## Crystals that contain antimony: calculated mean nearest-neighbour distance and density

Listed below are the mean nearest-neighbour distance and density of 8 crystals that contain antimony, as calculated using WC and the SIESTA code. Only the mean atomic mass is taken directly from the formula rather than from the calculations.

| crystal | structure | mean atomic mass (u) | mean nearest-neighbour distance (Å) | density (g/cm³) |
|---|---|---|---|---|
| CrSb2 | Pnn2 | 98.51 | 2.69 | 7.23 |
| In8Sb6AsP | Imm2 | 109.69 | 2.72 | 5.50 |
| GaIn6SbAs6 | R3m | 95.00 | 2.63 | 5.48 |
| Ga3SbAs2 | P3m1 | 80.13 | 2.50 | 5.28 |
| Ga3Sb2P | Imm2 | 80.61 | 2.48 | 5.15 |
| Li2NbSbO6 | R-3 | 32.45 | 1.98 | 5.00 |
| Al2Ga3Sb3As2 | Cm | 77.83 | 2.53 | 4.85 |
| Al3SbAs2 | Imm2 | 58.76 | 2.51 | 3.86 |

In general, a larger mean nearest-neighbour distance is accompanied by a higher mean atomic mass. An exception is Al2Ga3Sb3As2: its mean nearest-neighbour distance (2.53 Å) is larger than that of Ga3Sb2P (2.48 Å), yet its mean atomic mass (77.83 u) is lower than that of Ga3Sb2P (80.61 u). The mean nearest-neighbour distance is largest for In8Sb6AsP (2.72 Å) and smallest for Li2NbSbO6 (1.98 Å).